Table of density, bulk modulus and volume per atom for crystals with the half-Heusler structure that contain germanium

The table lists density, bulk modulus and volume per atom for 6 crystals with the half-Heusler structure that contain germanium, calculated at the LDA level with SIESTA 5.4.2.

```
crystal,density (g/cm³),bulk modulus (GPa),volume per atom (Å³)
NaAlGe,3.348,52.57,20.27
LiAlGe,3.414,64.67,17.27
CoSiGe,6.628,157.45,13.33
TiNiGe,6.951,167.30,14.27
ZrPtGe,10.493,172.02,18.93
HfPtGe,13.303,184.44,18.57
```

The order by bulk modulus and the order by density agree without exception. The density ranges from 3.348 g/cm³ for NaAlGe to 13.303 g/cm³ for HfPtGe. Densities here are likely slightly too high, because LDA usually gives volumes slightly smaller than measured.